Computed Young's modulus, elastic constant C13 and bulk modulus for crystals of three elements

In a series of SIESTA calculations with vdW-DF, the Young's modulus, elastic constant C13 and bulk modulus were determined for 8 crystals of three elements, and the table summarizes the outcome.

| crystal | Young's modulus (GPa) | C13 (GPa) | bulk modulus (GPa) |
|---|---|---|---|
| HfTaC2 (P-4m2) | 182.7 | 148 | 185.03 |
| HfNbC2 (P4/mmm) | 457.6 | 108 | 255.59 |
| ZrNbC2 (P4/mmm) | 435.2 | 103 | 244.19 |
| LiTaO3 (R3c) | 185.1 | 69 | 116.88 |
| ZnSiN2 (R3m) | 216.5 | 66 | 151.97 |
| Al2PN (P3m1) | 151.9 | 50 | 100.84 |
| LaZnAg (P-6m2) | 54.3 | 38 | 49.09 |
| LiLaAg (P-6m2) | 35.5 | 30 | 36.70 |

- Of all the crystals listed, HfNbC2 shows the highest bulk modulus (255.59 GPa) and LiLaAg the lowest (36.70 GPa).
- As a rule, though not without exceptions, the crystals with a higher Young's modulus are also those with a higher bulk modulus.
- One pair that departs from this trend is LiTaO3 and HfTaC2. Although the Young's modulus of LiTaO3 is higher (185.1 GPa compared with 182.7 GPa), its bulk modulus of 116.88 GPa is lower than the 185.03 GPa found for HfTaC2.
- The mean bulk modulus amounts to 228.27 GPa among the 3 crystals that contain carbon and to 91.10 GPa among the remaining ones.